Computed formation energy and volume per atom of crystals of three elements

The table lists the formation energy and volume per atom of 19 crystals of three elements, which we calculate with PET-MAD-S 1.6 in UPET 0.3.1.

```
crystal   structure  formation energy (eV/atom)  volume per atom (Å³)
Al2CuAg        Imm2                      -0.043                14.995
Hg3SbP         Pmm2                       0.329                27.532
MgSiSb2        R-3m                       0.063                23.867
Pb2TeS         P3m1                      -0.537                31.771
NbMoTe3      P2_1/m                      -0.328                24.571
CaHgBr3         R3c                      -1.508                33.079
Zn3CdTe4      P-4m2                      -0.584                30.081
ScAlN2       P4/mmm                      -1.673                 9.955
TaNb2N3        C2/m                      -1.138                10.756
Hf3CN2         C2/m                      -1.707                11.938
TaVSi2         Cmmm                      -0.211                14.343
VWB4           Pmma                      -0.432                 8.246
ZrHgH6         R-3m                       0.142                 7.965
Cd5TeS4       I-4m2                      -0.758                27.111
ScAgSe2    I4_1/amd                      -1.255                22.305
InCu4Sn       F-43m                       0.053                14.951
Ca4Te3Se      Pm-3m                      -2.008                31.031
Ti5C2N3        C2/m                      -1.659                 9.819
SnPb2S3      I4/mmm                      -0.609                26.127
```

Of all entries, Hg3SbP has the highest formation energy, at 0.329 eV/atom, and Ca4Te3Se has the lowest, at -2.008 eV/atom. Sorting by the formation energy leaves the volume per atom without any clear pattern.